### Electron affinity, minimum direct gap and mean nearest-neighbour distance for films that contain antimony

The table below gives calculated electron affinity, minimum direct gap and mean nearest-neighbour distance for 12 films that contain antimony, obtained with PBEsol as implemented in GPAW.

```
crystal	crystal structure	film	electron affinity (eV)	minimum direct gap (eV)	mean nearest-neighbour distance (Å)
Ga3SbAs2(010)	Imm2	12.3 Å	4.1	0.68	2.4930
CoSbO4(110)	Imma	4.2 Å	5.2	0.49	1.8636
AlSb(110)	zinc blende	13.1 Å	4.3	1.17	2.6542
AuGe2SbTe5(11-20)	P3m1	4.2 Å	3.9	0.47	2.6904
Ga2In2SbAs3(010)	Cm	6.3 Å	4.7	0.52	2.5347
Al2In3SbAs4(010)	Cm	4.3 Å	3.7	1.64	2.5097
AlInSbAs(11-20)	R3m	6.5 Å	4.8	0.42	2.5454
Ga3Sb2As(11-20)	P3m1	4.2 Å	3.9	1.38	2.5147
Al3Ga2Sb5(11-20)	R3m	8.7 Å	4.2	1.09	2.6477
Ga2InSbAs2(100)	Imm2	4.2 Å	3.8	1.36	2.4892
In3SbP2(100)	Imm2	8.6 Å	3.9	1.14	2.5709
Ga6SbAs5(10-10)	P31m	12.1 Å	4.0	1.05	2.4587
```

No consistent link between mean nearest-neighbour distance and minimum direct gap is apparent in these data. Ga3SbAs2(010) and Ga3Sb2As(11-20) have nearly the same mean nearest-neighbour distance (2.4930 Å and 2.5147 Å) but clearly different values of minimum direct gap (0.68 eV and 1.38 eV). Of the crystals listed, CoSbO4(110) has the smallest mean nearest-neighbour distance (1.8636 Å) and AuGe2SbTe5(11-20) the largest (2.6904 Å).